# Formation energy, bulk modulus and mean nearest-neighbour distance for a set of crystals that contain tungsten

The entries in the table are the formation energy, bulk modulus and mean nearest-neighbour distance of 8 crystals that contain tungsten, computed with PET-MAD-S 1.6 in UPET 0.3.1.

```
crystal    structure  formation energy (eV/atom)  bulk modulus (GPa)  mean nearest-neighbour distance (Å)
Cu3W4         P6/mmm                       0.319                 226                                2.498
WMo7            P2/m                       0.001                 180                                2.735
Al5W          P6_322                      -0.175                 127                                2.739
NbAl10W         P321                      -0.207                 112                                2.758
W2MoSi5Ge         P1                      -0.217                 193                                2.556
WP            I4_1md                      -0.385                 253                                2.453
YW6P4Cl4         P-1                      -0.455                  58                                2.498
ZrHf2W3N6         P3                      -1.068                 283                                2.095
```

The highest bulk modulus in the table belongs to ZrHf2W3N6 (283 GPa), the lowest to YW6P4Cl4 (58 GPa). As a rule, though not always, a crystal with a larger mean nearest-neighbour distance has a lower bulk modulus. WMo7 and YW6P4Cl4 show that the rule can fail. The mean nearest-neighbour distance is larger for WMo7 (2.735 Å) than for YW6P4Cl4 (2.498 Å), whereas the bulk modulus is higher for WMo7 (180 GPa) than for YW6P4Cl4 (58 GPa).